Chlorine-doped crystals that contain selenium and their distance to the site's neighbours and maximum gap near the Fermi level

In this section we compare 9 chlorine-doped crystals that contain selenium. With PBEsol in VASP 6.6.1, we calculate their distance to the site's neighbours and maximum gap near the Fermi level, which the table lists.

```
crystal,crystal structure,defect,mean distance to neighbours (Å),max. gap near the Fermi level (eV)
Ca4Te3Se,Pm-3m,"Cl-doped, cell of 32 atoms",3.25,1.560
Bi2Sb2Te3Se3,–,"Cl-doped, sheet, cell of 20 atoms",3.16,0.292
CdSe,zinc blende,"Cl-doped, cell of 32 atoms",2.79,0.448
Mg4TeSe3,P-43m,"Cl-doped, cell of 32 atoms",2.65,1.831
PtSeS,–,"Cl-doped, sheet, cell of 36 atoms",2.55,1.190
K2Se,I4/mmm,"Cl-doped, +1.5% biaxial strain in the (001) plane, cell of 24 atoms",3.44,1.772
MgZnSe2,P3m1,"Cl-doped, cell of 36 atoms",2.67,1.517
MnSe,rock salt,"Cl-doped, cell of 28 atoms",2.81,0.532
PtSe2,–,"Cl-doped, sheet, cell of 36 atoms",2.54,1.136
```

The largest maximum gap near the Fermi level we find is that of Cl-doped Mg4TeSe3, 1.831 eV, and the smallest maximum gap near the Fermi level is that of Cl-doped Bi2Sb2Te3Se3, 0.292 eV. For this set of crystals, knowing the distance to the site's neighbours tells us little about the maximum gap near the Fermi level.